Table of substitution energy, change in volume per atom and density of states near the Fermi level for point defects in crystals that contain nickel

The table holds calculated substitution energy, change in volume per atom and density of states near the Fermi level. It covers 14 point defects in crystals that contain nickel. The method is PBEsol, and the program is the unnamed code.

```
crystal      crystal structure                      defect  substitution energy (eV)  change in volume (%)  DOS within 0.4 eV of the Fermi level (states/eV per atom)
Ta2Ni                   I4/mcm  Co-doped, cell of 24 atoms                    -0.067                -0.116                                                       0.91
TaCo3Ni3Mo                Amm2  Ti-doped, cell of 32 atoms                    -0.352                -0.610                                                       0.79
Fe2Ni                     Immm  Zn-doped, cell of 27 atoms                     0.108                 0.551                                                       1.01
Al4NiPtIrRu               Pmmm  Zn-doped, cell of 32 atoms                     2.020                 0.214                                                       0.35
Al2NiO4                 spinel  Au-doped, cell of 28 atoms                     2.734                 3.323                                                       0.40
CaNiGe                  P4/nmm  In-doped, cell of 24 atoms                     0.830                 2.546                                                       0.70
Al3Ni2                   P-3m1  Sn-doped, cell of 30 atoms                     0.537                 1.504                                                       0.27
Al4CoNi3                 Im-3m  Sn-doped, cell of 32 atoms                     1.531                 1.891                                                       0.55
LiNi2P2                 I4/mmm  Al-doped, cell of 25 atoms                     1.406                 0.481                                                       0.47
CoNi3Si8                  Cmmm  Cu-doped, cell of 24 atoms                     1.970                 1.678                                                       0.26
Ti3Ni13                  P-6m2  Co-doped, cell of 48 atoms                     0.353                -0.021                                                       1.08
AlNi                 CsCl type  Sn-doped, cell of 32 atoms                     3.475                 3.901                                                       0.37
MnZnNi6                 P4/mmm  Cu-doped, cell of 32 atoms                     0.743                -0.268                                                       1.23
Ni3Se4                    C2/m  Br-doped, cell of 28 atoms                     0.298                 1.030                                                       0.62
```

The substitution energy ranges from -0.352 eV for Ti-doped TaCo3Ni3Mo to 3.475 eV for Sn-doped AlNi. A higher substitution energy tends to go with a larger change in volume per atom. Compare Zn-doped Al4NiPtIrRu with In-doped CaNiGe. The substitution energy of Zn-doped Al4NiPtIrRu, 2.020 eV, is higher than the 0.830 eV of In-doped CaNiGe. The change in volume per atom of Zn-doped Al4NiPtIrRu, 0.214 %, is smaller than the 2.546 % of In-doped CaNiGe. This goes against the tendency.

Only neutral defects are included. The reservoir for exchanged atoms is the pure elements.